For 11 cadmium-doped crystals, the change in volume per atom, substitution energy and distance to the site's neighbours were calculated with PBE, using CP2K, and are collected in the following table.

```
crystal      crystal structure                                                               defect  change in volume (%)  substitution energy (eV)  mean distance to neighbours (Å)
NaLuS2                    R-3m                                           Cd-doped, cell of 28 atoms                 0.905                      2.73                           2.9403
Al2Ru                     Fddd                                           Cd-doped, cell of 24 atoms                 2.063                      2.45                           2.7401
AlPt                     P2_13                                           Cd-doped, cell of 32 atoms                 1.581                      2.26                           2.7646
VBi2AsO8                   I-4                                           Cd-doped, cell of 24 atoms                -2.628                      1.82                           2.4642
LaPtSb            half-Heusler                                           Cd-doped, cell of 24 atoms                 0.463                      1.65                           3.0571
TiTaAl6                   Cmmm  Cd-doped, +1.5% biaxial strain in the (001) plane, cell of 32 atoms                 0.766                      1.39                           2.8755
Al2InP3                 Cmc2_1                                           Cd-doped, cell of 36 atoms                -0.031                      1.16                           2.5907
Al3GaSbAs2P                 Pm                                           Cd-doped, cell of 32 atoms                 0.834                      0.89                           2.6723
Al2InAsP2                 Imm2                                           Cd-doped, cell of 30 atoms                -0.259                      0.78                           2.6206
RuBiO3                     R3c                                           Cd-doped, cell of 30 atoms                -0.557                     -0.39                           2.5314
HgSe                    P3_221                                           Cd-doped, cell of 24 atoms                -1.461                     -0.71                           2.6616
```

The highest substitution energy in the table is found for Cd-doped NaLuS2 (2.73 eV), and the lowest for Cd-doped HgSe (-0.71 eV). Where the substitution energy is higher, the change in volume per atom is mostly larger too. This does not hold for Cd-doped VBi2AsO8 and Cd-doped Al3GaSbAs2P. The substitution energy of Cd-doped VBi2AsO8 is higher (1.82 eV against 0.89 eV), but its change in volume per atom is smaller, at -2.628 % against 0.834 %.

All defects are neutral, and the energies given are for atoms exchanged with the pure elements.